# Table of crystals of space group I4/mmm that contain arsenic: mean nearest-neighbour distance and formation energy

With PBE in VASP 6.6.1, the mean nearest-neighbour distance and formation energy were calculated for 6 crystals of space group I4/mmm that contain arsenic. The results are listed in the table. The column of mean atomic mass comes from the formula, not from the calculations.

```
crystal,mean atomic mass (u),mean nearest-neighbour distance (Å),formation energy (eV/atom)
K4AsI,59.7,3.56,-0.618
Cs5Ca2As3,96.9,3.51,-0.526
Na4AsI,49.0,3.18,-0.534
Li4AsI,38.3,2.83,-0.583
CaNi2As2,61.5,2.53,-0.672
PbSb2As2O9,53.2,2.02,-1.069
```

The formation energy ranges from -1.069 eV/atom for PbSb2As2O9 to -0.526 eV/atom for Cs5Ca2As3. A tendency is seen between formation energy and mean nearest-neighbour distance. Where the formation energy is higher, the mean nearest-neighbour distance is mostly larger too. Na4AsI is an exception. Its formation energy is higher than that of K4AsI (-0.534 eV/atom against -0.618 eV/atom). Yet its mean nearest-neighbour distance, 3.18 Å, is smaller than that of K4AsI, 3.56 Å. Of these crystals, 3 contain iodine. Their mean formation energy is -0.578 eV/atom. For the others, it is -0.756 eV/atom. For Li4AsI -0.583 eV/atom, Na4AsI -0.534 eV/atom, K4AsI -0.618 eV/atom, a single element moves down its group. The formation energy does not follow a single direction.